The table below lists the minimum direct gap, density and volume per atom of 12 crystals that contain carbon, calculated with rVV10 in the unnamed code. The column for mean atomic mass needs no calculation, since it follows from the chemical formula.

| crystal | structure | mean atomic mass (u) | minimum direct gap (eV) | density (g/cm³) | volume per atom (Å³) |
|---|---|---|---|---|---|
| TeCO | R3m | 51.87 | 2.699 | 3.284 | 26.2 |
| TeH2C6S2I2 | P-1 | 39.97 | 0.484 | 3.353 | 19.8 |
| H3CI | P2_1/c | 28.39 | 3.161 | 3.001 | 15.7 |
| Si7GeC8 | P3m1 | 22.83 | 3.470 | 3.503 | 10.8 |
| H2C7S6 | P-1 | 18.56 | 0.980 | 2.034 | 15.2 |
| CO2 | I-42d | 14.67 | 7.962 | 3.134 | 7.8 |
| PH2C8SF3 | P-1 | 14.54 | 1.623 | 1.962 | 12.3 |
| CO | P2_13 | 14.00 | 5.741 | 1.164 | 20.0 |
| NiH12C12N2Cl4 | P-1 | 12.41 | 0.614 | 1.833 | 11.2 |
| ZnH14C14N2Cl2O | P-1 | 10.66 | 1.867 | 1.673 | 10.6 |
| H4CSN2 | Pmc2_1 | 9.51 | 3.136 | 1.480 | 10.7 |
| H15C7N2ClO4 | P1 | 7.82 | 4.455 | 1.571 | 8.3 |

The mean atomic mass and the volume per atom tend to rise together: a higher mean atomic mass usually comes with a larger volume per atom. Si7GeC8 goes against this trend. Its mean atomic mass is higher than that of CO, 22.83 u against 14.00 u. Yet its volume per atom is smaller, 10.8 Å³ against 20.0 Å³. The 4 crystals that contain nitrogen have a mean volume per atom of 10.2 Å³, and the others one of 16.0 Å³.